The table below lists the volume per atom and density of 11 crystals that contain potassium, as calculated with PET-OMAD-S in UPET. The column of mean atomic masses is derived from the formulas and not from the calculations.

\begin{tabular}{lrrrr}
\hline
crystal & structure & volume per atom (Å³) & mean atomic mass (u) & density (g/cm³) \\
\hline
CsKS & half-Heusler & 38.436 & 68.02 & 2.94 \\
K2NaSb & P6\_3mc & 37.901 & 55.74 & 2.44 \\
KBi2 & cubic Laves & 35.055 & 152.35 & 7.22 \\
K4AlAgSn2 & C2/m & 34.282 & 66.08 & 3.20 \\
KC & zinc blende & 33.227 & 25.55 & 1.28 \\
K7LiS4 & P-43m & 30.851 & 34.07 & 1.83 \\
K2S & Pnma & 29.853 & 36.75 & 2.04 \\
KLiS & half-Heusler & 25.370 & 26.03 & 1.70 \\
KNaO & half-Heusler & 17.997 & 26.03 & 2.40 \\
KCu3S2 & C2/m & 17.179 & 48.98 & 4.73 \\
K2CaC2O6 & R-3m & 13.632 & 21.66 & 2.64 \\
\hline
\end{tabular}

Of the crystals in the table, CsKS has the largest volume per atom, at 38.436 Å³, and K2CaC2O6 the smallest, at 13.632 Å³. A higher mean atomic mass is generally accompanied by a larger volume per atom in this table. Consider, as a counterexample, KCu3S2 and KC. The mean atomic mass is 48.98 u for KCu3S2 and 25.55 u for KC, whereas the volume per atom is 17.179 Å³ and 33.227 Å³, so the volume per atom of KCu3S2 is smaller despite its higher mean atomic mass. For KC and KNaO, the mean atomic masses are nearly equal (25.55 u, 26.03 u), whereas the volumes per atom, 33.227 Å³ and 17.997 Å³, differ markedly.